Table: change in volume per atom and distance to the site's neighbours of point defects in crystals that contain arsenic

The table below lists 7 point defects in crystals that contain arsenic with their change in volume per atom and distance to the site's neighbours. All values were calculated with PET-OMat-S in UPET 0.3.1.

| crystal | crystal structure | defect | change in volume (%) | mean distance to neighbours (Å) |
|---|---|---|---|---|
| BAs | zinc blende | 12.5% Te | 3.74 | 2.23 |
| Al2AsP | P-4m2 | 25% Te | 3.12 | 2.69 |
| Al3InAs3P | R3m | Sb-doped, cell of 48 atoms | 1.07 | 2.64 |
| Al4As3P | R3m | Sn-doped, +3% biaxial strain in the (0001) plane, cell of 32 atoms | 0.67 | 2.63 |
| Mg2AsN3 | Cmc2_1 | P-doped, cell of 48 atoms | 2.70 | 2.17 |
| Al3AsN2 | I-4m2 | 20% Se, −0.75% biaxial strain in the (001) plane | -0.47 | 2.41 |
| Ga3In3As5P | Pmm2 | Cd-doped, cell of 24 atoms | -0.37 | 2.61 |

The largest distance to the site's neighbours in the table belongs to Al2AsP with 25% Te, with 2.69 Å, and the smallest to P-doped Mg2AsN3, with 2.17 Å. The distance to the site's neighbours does not follow the change in volume per atom in any clear way in this set. Among the entries, 4 crystals contain phosphorus. Their distance to the site's neighbours averages 2.64 Å, and that of the other crystals 2.27 Å.